## Calculated volume per atom and shear modulus of crystals of space group P-4m2

Listed below are 9 crystals of space group P-4m2 together with their volume per atom and shear modulus, as calculated with PET-OMat-S in UPET.

\begin{tabular}{lrr}
\hline
crystal & volume per atom (Å³) & shear modulus (GPa) \\
\hline
Ti4Ni3P8 & 13.6 & 76.52 \\
MnAl2ReSi2 & 15.2 & 61.96 \\
AlPtW6 & 15.9 & 101.45 \\
Hf2TiVMo8 & 17.3 & 57.04 \\
SrPdPt & 20.6 & 38.73 \\
ZrHfPd2Sn2 & 21.6 & 55.01 \\
GeSnPbC & 24.1 & 24.95 \\
CaAlIn & 24.6 & 26.42 \\
Sm2AgAuSb4 & 25.2 & 30.30 \\
\hline
\end{tabular}

On the whole, the volume per atom is smaller in crystals whose shear modulus is higher, although not in every case. One exception is Sm2AgAuSb4: its shear modulus of 30.30 GPa is higher than that of GeSnPbC (24.95 GPa), but its volume per atom, 25.2 Å³, is larger than the 24.1 Å³ of GeSnPbC.

A word of caution is in order. Such calculations do not establish that all of these crystals can be made, and some exist only on paper.